In this section we turn to 8 point defects in crystals that contain nitrogen, whose change in volume per atom and distance to the site's neighbours were calculated with MACE-MPA-0 using MACE and are set out in the table below.

```
crystal	crystal structure	defect	change in volume (%)	mean distance to neighbours (Å)
Ta4N5	I4/m	S-doped, cell of 36 atoms	1.719	2.42
Ta2NbN3	P-62m	Bi-doped, cell of 36 atoms	2.464	2.37
Hf4CN2	I-4m2	B-doped, cell of 35 atoms	1.141	2.33
YScGaN3	P3m1	Sn-doped, cell of 24 atoms	2.007	2.24
YAlIn2N4	Pm	Zn-doped, cell of 32 atoms	-2.037	2.15
TiCrCN	R3m	25% W, +2% biaxial strain in the (0001) plane	0.002	2.13
TiWN	P3m1	Mn-doped, cell of 27 atoms	-0.746	2.02
MgZnSi2N4	P2_1	O-doped, cell of 32 atoms	0.840	1.79
```

A tendency can be seen between the two properties, in that a larger distance to the site's neighbours usually comes with a larger change in volume per atom. Compare Zn-doped YAlIn2N4 and O-doped MgZnSi2N4. Although the distance to the site's neighbours of Zn-doped YAlIn2N4 is larger (2.15 Å against 1.79 Å), its change in volume per atom (-2.037 %) is smaller than the 0.840 % of O-doped MgZnSi2N4. Although the distance to the site's neighbours of Zn-doped YAlIn2N4 (2.15 Å) is close to that of TiCrCN with 25% W (2.13 Å), the two are clearly apart in change in volume per atom, with -2.037 % against 0.002 %. The changes in volume per atom range from -2.037 % for Zn-doped YAlIn2N4 up to 2.464 % for Bi-doped Ta2NbN3.